**Calculated density and bulk modulus of crystals of space group P3m1**

For each of 9 crystals of space group P3m1, the table gives density and bulk modulus. Values are results of SevenNet-0 calculations carried out with SevenNet.

| crystal | density (g/cm³) | bulk modulus (GPa) |
|---|---|---|
| Mg3HgS4 | 3.463 | 50.70 |
| In2BAs3 | 5.422 | 56.31 |
| In3TlSb4 | 5.779 | 36.38 |
| Ti2Cu3Ag | 7.354 | 106.22 |
| YTlAgAuO4 | 8.009 | 93.40 |
| Fe2Co5Cu3 | 8.798 | 116.04 |
| CoNiRh | 9.954 | 238.01 |
| Co6Ag5Ru3 | 10.018 | 144.36 |
| NbW2CN2 | 12.867 | 306.67 |

At the upper end of the density range is NbW2CN2 with 12.867 g/cm³. At the lower end is Mg3HgS4 with 3.463 g/cm³. In general, the bulk modulus is higher where the density is higher. The relation is a tendency, not a rule. A counterexample is In3TlSb4 against Mg3HgS4: its density is higher (5.779 g/cm³ against 3.463 g/cm³), but its bulk modulus of 36.38 GPa is lower than the 50.70 GPa of Mg3HgS4. The 3 crystals that contain cobalt have a mean density of 9.590 g/cm³. For the others the mean is 7.149 g/cm³.